Crystals of space group R3m: formation energy, volume per atom and Fermi velocity

Calculations with PBE, performed in VASP, yield the formation energy, volume per atom and Fermi velocity of the 8 crystals of space group R3m listed below.

| crystal | formation energy (eV/atom) | volume per atom (Å³) | mean Fermi velocity (×10⁵ m/s) |
|---|---|---|---|
| MgRuN2 | -0.0163 | 12.468 | 1.787 |
| Fe2CoNi | 0.0558 | 11.389 | 2.324 |
| VSiC2 | 0.0541 | 11.064 | 2.555 |
| LiTiO2 | -2.5713 | 9.486 | 3.770 |
| HgPbBiAs | 0.1841 | 36.904 | 4.158 |
| SnPb3 | 0.2050 | 42.196 | 7.277 |
| ZrHfCN | -1.4202 | 12.372 | 8.368 |
| GaAgSn | 0.0808 | 21.945 | 10.047 |

The formation energy ranges from -2.5713 eV/atom for LiTiO2 to 0.2050 eV/atom for SnPb3. A higher formation energy goes, as a rule, with a larger volume per atom. Of Fe2CoNi and MgRuN2, it is Fe2CoNi that has the higher formation energy (0.0558 eV/atom, against -0.0163 eV/atom for MgRuN2). Its volume per atom, however, is smaller: 11.389 Å³ against 12.468 Å³. Likewise, VSiC2 has a higher formation energy than ZrHfCN, at 0.0541 eV/atom compared with -1.4202 eV/atom, but the volume per atom of VSiC2 (11.064 Å³) is smaller than that of ZrHfCN (12.372 Å³).